**Density of states near the Fermi level, maximum shift of a host atom and defect formation energy of carbon interstitials**

The density of states near the Fermi level, maximum shift of a host atom and defect formation energy tabulated here were calculated for 10 carbon interstitials. The calculations used r2SCAN and were run in VASP.

| crystal | crystal structure | defect | DOS within 0.4 eV of the Fermi level (states/eV per atom) | max. shift of a host atom (Å) | defect formation energy (eV) |
|---|---|---|---|---|---|
| Cd | hcp | C interstitial, cell of 37 atoms | 0.30 | 0.22 | 3.971 |
| Zr3HfCN3 | R3m | C interstitial, cell of 33 atoms | 0.27 | 0.35 | 4.419 |
| ScAl2 | cubic Laves | C interstitial, cell of 25 atoms | 0.44 | 0.29 | 1.627 |
| TaGe2 | P6_222 | C interstitial, cell of 28 atoms | 0.29 | 0.28 | 3.661 |
| HfTa2Nb3N6 | Amm2 | C interstitial, cell of 25 atoms | 0.22 | 1.41 | 4.615 |
| Zr2TiN3 | P2/m | C interstitial, cell of 25 atoms | 0.33 | 0.74 | 3.416 |
| AlNi3 | Cu3Au type | C interstitial, cell of 33 atoms | 0.65 | 0.07 | 0.065 |
| CaSi2 | R-3m | C interstitial, cell of 25 atoms | 0.15 | 0.64 | 2.305 |
| SrCa3 | Cu3Au type | C interstitial, cell of 33 atoms | 1.05 | 0.28 | 0.401 |
| TaNbCN | P3m1 | C interstitial, cell of 37 atoms | 0.36 | 0.10 | 0.845 |

In terms of density of states near the Fermi level, the C interstitial in SrCa3 (1.05 states/eV per atom) and the C interstitial in CaSi2 (0.15 states/eV per atom) mark the two ends of the range. As a rule, though not without exceptions, the crystals with a higher density of states near the Fermi level are those with a lower defect formation energy. One departure from the trend involves the C interstitial in Cd and the C interstitial in CaSi2. The density of states near the Fermi level is 0.30 states/eV per atom for the C interstitial in Cd and 0.15 states/eV per atom for the C interstitial in CaSi2, whereas the defect formation energy is 3.971 eV and 2.305 eV respectively, so the defect formation energy of the C interstitial in Cd is higher despite its higher density of states near the Fermi level. Each defect is neutral, and the energies given correspond to exchange of atoms with the pure elements.